### Crystals of three elements: transverse speed of sound and density

Calculations with MACE-MPA-0 in MACE 0.3.16 gave the transverse speed of sound and density of 9 crystals of three elements. The table shows the results. The mean atomic mass comes from the chemical formula, not from the calculations.

```
crystal           transverse speed of sound (km/s)  mean atomic mass (u)  density (g/cm³)
Co3Bi2Te2 (C2/m)                               1.3                121.42              8.8
Mn4Bi3As (P-6m2)                               1.7                115.20              8.9
Lu2BiAs (R-3m)                                 1.9                158.46             10.0
Cd2SO (P4/mmm)                                 2.3                 68.22              6.7
HfW2N3 (I4/mmm)                                2.5                 98.03             14.7
Ta2NbN3 (P-6)                                  2.9                 82.80             12.1
TiTaSi2 (Immm)                                 2.9                 71.25              7.8
GeSn3O8 (C2/m)                                 3.8                 46.40              6.5
Y2InN3 (Pmmm)                                  3.9                 55.78              6.5
```

The mean atomic mass and the transverse speed of sound tend to move in opposite directions. A higher mean atomic mass usually goes with a lower transverse speed of sound. Ta2NbN3 and Cd2SO go against this trend. Ta2NbN3 has the higher mean atomic mass of the two, 82.80 u against 68.22 u. Yet its transverse speed of sound is higher: 2.9 km/s against 2.3 km/s. We can split the table in two. The 3 crystals that contain bismuth average 1.6 km/s in transverse speed of sound. The others average 3.0 km/s.